This brief covers 13 crystals of the CdI2 type. Their minimum optical phonon frequency and lattice parameter c, as listed in the table, were calculated with MACE-MPA-0 in MACE 0.3.16.

| crystal | min. optical phonon at Γ (cm⁻¹) | c (Å) |
|---|---|---|
| BaGe2 | 103 | 5.1635 |
| FeNi2 | 112 | 6.2103 |
| LiSi2 | 169 | 4.6167 |
| PdTe2 | 64 | 5.2576 |
| BaSi2 | 132 | 5.2508 |
| Co2Pd | 96 | 6.2787 |
| Ta2B | 104 | 4.9877 |
| CaSi2 | 175 | 4.8668 |
| Hf2N | 107 | 5.1821 |
| NbRe2 | 31 | 7.2444 |
| MgSi2 | 127 | 4.8214 |
| V2C | 194 | 4.4718 |
| Zr2N | 129 | 5.2263 |

Lattice parameter c and minimum optical phonon frequency broadly run against each other in this set, with a larger lattice parameter c usually matched by a lower minimum optical phonon frequency. BaSi2 and Ta2B run against this tendency. The lattice parameter c of BaSi2 is larger (5.2508 Å against 4.9877 Å), yet its minimum optical phonon frequency is higher (132 cm⁻¹ against 104 cm⁻¹).